For this part of the report we calculated the band gaps of 18 crystals that contain oxygen using PBEsol in the unnamed plane-wave code, and the results are collected in the table. The mean atomic mass column is simply worked out from each formula.

| crystal | structure | band gap (eV) | mean atomic mass (u) |
|---|---|---|---|
| CO2 | I-42d | 7.65 | 15 |
| LaTiO2N | Imma | 0.95 | 47 |
| FeSbO4 | Cmmm | 1.10 | 40 |
| WO3 | P-42_1m | 1.17 | 58 |
| NbO2 | rutile | 0.00 | 42 |
| TiO | Pm-3m | 0.00 | 32 |
| OsO4 | C2/c | 3.53 | 51 |
| ZrO2 | I4_1/amd | 3.91 | 41 |
| TiO2 | P4_2/mnm | 1.87 | 27 |
| SrO | Pm | 3.14 | 52 |
| Ti4O3 | I4/mmm | 0.00 | 34 |
| LaAlO3 | cubic perovskite | 3.39 | 43 |
| Na2MoO4 | spinel | 4.45 | 29 |
| Cs2NiO2 | I4/mmm | 1.05 | 71 |
| NaNbO3 | P4/mbm | 1.67 | 33 |
| CuWO4 | P-1 | 0.00 | 52 |
| TiO | WC type | 0.00 | 32 |
| NaOH | Cmcm | 2.99 | 13 |

The mean atomic mass and the band gap do not seem to be connected in any clear way here. For the 5 crystals in the table that contain titanium, the mean band gap comes to 0.56 eV. For all the others it is 2.62 eV.